Using UPET 0.3.1 at the PET-OMAD-S level, we obtain the minimum optical phonon frequencies of 15 crystals of space group Imm2 that contain selenium, listed in the table. Unlike the other columns, the mean atomic mass results from the formula alone.

```
crystal,mean atomic mass (u),min. optical phonon at Γ (cm⁻¹)
Sc2GeTe3Se,89.2,-90.8
Hg3TeSeS,140.1,11.3
Hg5TeSe4,144.6,13.6
Cd4HgTe3Se2,119.1,21.0
MgCd4Te3Se2,101.5,28.1
BeCd4Te3Se2,99.9,29.5
Mg2PbTe2Se,98.3,29.8
Cd5TeSe4,100.6,29.9
Cd5TeSe2S2,91.2,30.1
Cd3TeSeS,96.0,33.1
Zn2HgSe3,94.7,33.7
MgCd4Se4S,82.2,34.2
BeCd2SeS2,62.8,47.2
Zn3TeSeS,72.5,52.9
Mg3Se2S,43.8,61.4
```

Sorting by mean atomic mass, we find that the minimum optical phonon frequency mostly falls as the mean atomic mass rises. A case that does not fit is the comparison of Cd5TeSe4 (mean atomic mass 100.6 u, minimum optical phonon frequency 29.9 cm⁻¹) with Sc2GeTe3Se (mean atomic mass 89.2 u, minimum optical phonon frequency -90.8 cm⁻¹), where the higher mean atomic mass is accompanied by a higher minimum optical phonon frequency.

Mg3Se2S has the highest minimum optical phonon frequency in the table (61.4 cm⁻¹), and Sc2GeTe3Se has the lowest minimum optical phonon frequency (-90.8 cm⁻¹). Along the series Zn3TeSeS 52.9 cm⁻¹, Cd3TeSeS 33.1 cm⁻¹, Hg3TeSeS 11.3 cm⁻¹, where only one element moves down its group, the minimum optical phonon frequency falls at each step. We list imaginary phonon frequencies as negative numbers. Any negative entry therefore means that the structure is unstable in the given form.